### Outward shift of the neighbours and maximum shift of a host atom of point defects in crystals that contain indium

Below you will find 12 point defects in crystals that contain indium, together with their outward shift of the neighbours and maximum shift of a host atom. These numbers were calculated using VASP 6.6.1 and PBEsol.

```
crystal      crystal structure                                                defect  mean outward shift of neighbours (Å)  max. shift of a host atom (Å)
ScInN2                   P-6m2                   In-on-Sc antisite, cell of 32 atoms                                  0.04                          0.048
AlGaInN3                  P3m1                   Al-on-Ga antisite, cell of 24 atoms                                 -0.03                          0.034
Al2InSb2As                P3m1  Al vacancy (next to 1 As and 3 Sb), cell of 23 atoms                                 -0.31                          0.449
Ga5In3N8                  P3m1            Ga vacancy (site 1 of 5), cell of 47 atoms                                  0.32                          0.353
InAlN2                    P3m1            N vacancy (next to 4 In), cell of 31 atoms                                 -0.08                          0.142
AlIn3O6                     R3     Al-on-In antisite (site 1 of 3), cell of 40 atoms                                 -0.17                          0.227
InAuSe2                    R3m                   Au-on-In antisite, cell of 28 atoms                                 -0.05                          0.152
AlInP2                   P-4m2                   In-on-Al antisite, cell of 32 atoms                                  0.13                          0.135
InAs                  wurtzite                   As-on-In antisite, cell of 36 atoms                                 -0.03                          0.044
YIn2N3                   P-3m1                           Y vacancy, cell of 23 atoms                                  0.13                          0.137
Ga2InAs2P                 Imm2                    As-on-P antisite, cell of 30 atoms                                  0.07                          0.071
Al2Ga4InSb7                R3m     Ga-on-Al antisite (site 1 of 2), cell of 42 atoms                                 -0.02                          0.016
```

If you compare the outward shift of the neighbours with the maximum shift of a host atom, you will not find any clear pattern here. The largest outward shift of the neighbours in this table is that of the Ga vacancy in Ga5In3N8, 0.32 Å, while the smallest is that of the Al vacancy in Al2InSb2As, -0.31 Å. Splitting the table in two is useful here: the 6 crystals that contain aluminium average -0.08 Å in outward shift of the neighbours, and the others average 0.08 Å.